The table below lists the elastic constant C33, minimum optical phonon frequency, density and elastic constant C44 of 10 crystals that contain platinum, which I calculated with MACE-MPA-0 in MACE.

| crystal | structure | C33 (GPa) | min. optical phonon at Γ (cm⁻¹) | density (g/cm³) | C44 (GPa) |
|---|---|---|---|---|---|
| AlCu2Pt | I-4m2 | 181.7 | 95 | 10.890 | 79.01 |
| Al3CuPtIr | P4mm | 223.9 | 64 | 10.713 | 91.09 |
| Ni3PtSi8 | R-3m | 220.8 | 27 | 5.795 | 36.25 |
| Ti2FePt3 | R-3m | 326.9 | −61 | 12.904 | 68.87 |
| PdPtTe2 | P-3m1 | 147.5 | 38 | 10.256 | 13.16 |
| CoNi2Cu4Pt | P4/mmm | 214.6 | 99 | 10.704 | 99.45 |
| Fe2Co3Pt2 | I4/mmm | 229.2 | 58 | 12.545 | 114.52 |
| FePd6Pt | P4/mmm | 229.6 | 95 | 12.258 | 96.65 |
| Cu2Pt3 | P-3m1 | 273.3 | 76 | 15.399 | 28.96 |
| MnFe2Pt9 | P4/mmm | 331.6 | 62 | 17.668 | 113.46 |

At one end of the range in density stands MnFe2Pt9 with 17.668 g/cm³, at the other Ni3PtSi8 with 5.795 g/cm³. Where the elastic constant C33 is higher, the density is mostly higher as well. Compare Ni3PtSi8 and AlCu2Pt. The elastic constant C33 is 220.8 GPa for Ni3PtSi8 and 181.7 GPa for AlCu2Pt, the density 5.795 g/cm³ and 10.890 g/cm³. Here the crystal with the higher elastic constant C33 has the lower density, contrary to the trend. The elastic constant C33 hardly separates Ti2FePt3 from MnFe2Pt9, at 326.9 GPa and 331.6 GPa, while the density does, at 12.904 g/cm³ and 17.668 g/cm³. The 4 crystals that contain iron have a mean density of 13.844 g/cm³, the others one of 10.626 g/cm³.

A word on the signs in the table: a negative frequency is my shorthand for an imaginary one, and an imaginary frequency means the structure is not stable as it stands.